**Poisson's ratio, density and transverse speed of sound for crystals that contain selenium**

This table holds calculated Poisson's ratio, density and transverse speed of sound for 12 crystals that contain selenium. The calculations used PBEsol as implemented in Quantum ESPRESSO.

```json
[
  {"crystal": "PdSe", "structure": "P4_2/mmc", "Poisson's ratio": 0.44, "density (g/cm³)": 7.161, "transverse speed of sound (km/s)": 1.23},
  {"crystal": "HgSe", "structure": "zinc blende", "Poisson's ratio": 0.38, "density (g/cm³)": 8.021, "transverse speed of sound (km/s)": 1.31},
  {"crystal": "Mg2TeSe", "structure": "P-4m2", "Poisson's ratio": 0.36, "density (g/cm³)": 3.583, "transverse speed of sound (km/s)": 1.91},
  {"crystal": "ZnCd3Se4", "structure": "P-43m", "Poisson's ratio": 0.35, "density (g/cm³)": 5.602, "transverse speed of sound (km/s)": 1.78},
  {"crystal": "ZnCd3TeSe2S", "structure": "Amm2", "Poisson's ratio": 0.35, "density (g/cm³)": 5.496, "transverse speed of sound (km/s)": 1.73},
  {"crystal": "BaSeS", "structure": "Cc", "Poisson's ratio": 0.35, "density (g/cm³)": 4.539, "transverse speed of sound (km/s)": 1.65},
  {"crystal": "MgZnSe2", "structure": "R3m", "Poisson's ratio": 0.34, "density (g/cm³)": 4.255, "transverse speed of sound (km/s)": 2.16},
  {"crystal": "GaInCu2Se4", "structure": "I-4", "Poisson's ratio": 0.33, "density (g/cm³)": 5.746, "transverse speed of sound (km/s)": 2.13},
  {"crystal": "CaSeO4", "structure": "I4_1/a", "Poisson's ratio": 0.29, "density (g/cm³)": 4.153, "transverse speed of sound (km/s)": 3.17},
  {"crystal": "MgSe", "structure": "NiAs type", "Poisson's ratio": 0.27, "density (g/cm³)": 4.223, "transverse speed of sound (km/s)": 2.89},
  {"crystal": "Ba4SeO3", "structure": "Pm-3m", "Poisson's ratio": 0.26, "density (g/cm³)": 5.522, "transverse speed of sound (km/s)": 2.42},
  {"crystal": "GeSe", "structure": "R3m", "Poisson's ratio": 0.21, "density (g/cm³)": 5.753, "transverse speed of sound (km/s)": 2.46}
]
```

The highest Poisson's ratio belongs to PdSe, at 0.44. The lowest Poisson's ratio belongs to GeSe, at 0.21. Where the Poisson's ratio is higher, the transverse speed of sound is usually lower. Mg2TeSe has a higher Poisson's ratio than ZnCd3TeSe2S (0.36 against 0.35). Its transverse speed of sound is nevertheless higher: 1.91 km/s against 1.73 km/s.